# Table of minimum direct gap and effective electron mass for crystals that contain silicon

Using VASP 6.6.1 with r2SCAN, the minimum direct gap and effective electron mass were calculated for 12 crystals that contain silicon. The table shows the results. Before these calculations, the structures had been relaxed with another method, PBEsol. Mean atomic masses come straight from the formula, not from the calculations.

| crystal | structure | minimum direct gap (eV) | mean atomic mass (u) | electron mass (mₑ) |
|---|---|---|---|---|
| Si3Pb3N8 | Pm | 0.497 | 58 | 0.2 |
| Si9Ge | Cm | 1.133 | 33 | 0.3 |
| Si5Sn | C2/m | 0.548 | 43 | 0.3 |
| ZrSi3C4 | P3m1 | 0.768 | 28 | 0.3 |
| Si4Ge5Sn | I-4m2 | 0.422 | 59 | 0.3 |
| Si3GeSn2N8 | Pm | 2.396 | 36 | 0.3 |
| SiPb6O8 | P6_3mc | 2.711 | 93 | 0.4 |
| HfSi2SnO8 | I-4m2 | 3.568 | 40 | 0.4 |
| Si3PbC4 | Cm | 1.879 | 42 | 0.5 |
| ZrSiGe2O8 | P3m1 | 3.983 | 33 | 0.5 |
| LaYSi2O7 | C2 | 5.422 | 36 | 0.6 |
| Si3SnO8 | C2 | 4.159 | 28 | 0.7 |

Looking at the minimum direct gap column, the largest value belongs to LaYSi2O7 (5.422 eV) and the smallest to Si4Ge5Sn (0.422 eV). A larger effective electron mass mostly goes with a larger minimum direct gap in this table. Against this tendency, Si3PbC4 has a larger effective electron mass than SiPb6O8 (0.5 mₑ against 0.4 mₑ) and still a smaller minimum direct gap (1.879 eV against 2.711 eV).